**Table of minimum direct gap, maximum zone-centre phonon frequency without LO shift and lattice parameter a: crystals of space group P-3m1 that contain selenium**

We ran LDA calculations in SIESTA for 9 crystals of space group P-3m1 that contain selenium, and the table shows the resulting minimum direct gap, maximum zone-centre phonon frequency without LO shift and lattice parameter a.

\begin{tabular}{lrrr}
\hline
crystal & minimum direct gap (eV) & max. phonon at Γ, no LO shift (cm⁻¹) & a (Å) \\
\hline
Ge2Bi2Se5 & 0.17 & 191.61 & 4.06 \\
Pb2Bi2Se5 & 0.21 & 176.85 & 4.21 \\
Pb3SeS2 & 0.22 & 234.85 & 4.21 \\
In2SeS & 0.46 & 283.58 & 3.93 \\
Al2SeS2 & 0.51 & 519.59 & 3.62 \\
MoTeSe & 1.25 & 323.10 & 3.39 \\
WTeSe & 1.36 & 284.43 & 3.38 \\
Sc2SeS2 & 1.39 & 380.58 & 3.92 \\
Ca2MgSe3 & 2.94 & 299.45 & 4.02 \\
\hline
\end{tabular}

Crystals with a larger minimum direct gap tend to have a higher maximum zone-centre phonon frequency without LO shift as well, though not in every case. One exception is Ca2MgSe3. Its minimum direct gap is larger than that of Al2SeS2 (2.94 eV against 0.51 eV), yet its maximum zone-centre phonon frequency without LO shift is lower (299.45 cm⁻¹ against 519.59 cm⁻¹). At the upper end of the minimum direct gap range is Ca2MgSe3, with 2.94 eV. At the lower end is Ge2Bi2Se5, with 0.17 eV.